The following 7 crystals of space group Pmmn that contain phosphorus were calculated with PBE+U in VASP 6.6.1, and the table reports their lattice parameter c, net spin moment per atom, lattice parameter b and volume per atom.

| crystal | c (Å) | net moment per atom (μB) | b (Å) | volume per atom (Å³) |
|---|---|---|---|---|
| GdCo8P5 | 9.203 | 0.55 | 10.420 | 12.08 |
| EuCo8P5 | 9.259 | 0.51 | 10.487 | 12.27 |
| GdNi8P5 | 9.343 | 0.51 | 10.425 | 12.54 |
| GdFe8AsP4 | 9.255 | 0.24 | 10.613 | 12.55 |
| GdNi8As2P3 | 9.705 | 0.51 | 10.588 | 13.28 |
| GdCu8As2P3 | 10.252 | 0.50 | 10.834 | 15.23 |
| Eu2Cd2SiP | 9.608 | 2.41 | 14.796 | 25.22 |

The lattice parameter c is largest for GdCu8As2P3 and smallest for GdCo8P5, with values of 10.252 Å and 9.203 Å respectively. Taken as a whole, the entries with a larger volume per atom also show a larger lattice parameter c in most cases. One departure concerns GdFe8AsP4 and EuCo8P5. The volume per atom is 12.55 Å³ for GdFe8AsP4 and 12.27 Å³ for EuCo8P5, while the lattice parameter c is 9.255 Å and 9.259 Å respectively, so the lattice parameter c of GdFe8AsP4 is smaller despite the larger volume per atom. For the 3 entries that contain arsenic, the lattice parameter c averages 9.737 Å. The corresponding mean for the other entries is 9.353 Å.